### Calculated lattice parameter a and density of crystals with the fcc structure

The table below lists the lattice parameter a and density of 6 crystals with the fcc structure, as calculated with LDA in JDFTx. Volumes calculated with LDA are generally somewhat below the measured values, so the densities are somewhat too high.

\begin{tabular}{lrr}
\hline
crystal & a (Å) & density (g/cm³) \\
\hline
Pb & 4.86 & 12.0 \\
Ag & 4.00 & 11.2 \\
Pd & 3.83 & 12.6 \\
Al & 3.96 & 2.9 \\
Cu & 3.51 & 9.8 \\
Rh & 3.76 & 12.9 \\
\hline
\end{tabular}

The densities and lattice parameters a in the table show no consistent connection. The densities range from 2.9 g/cm³ for Al to 12.9 g/cm³ for Rh.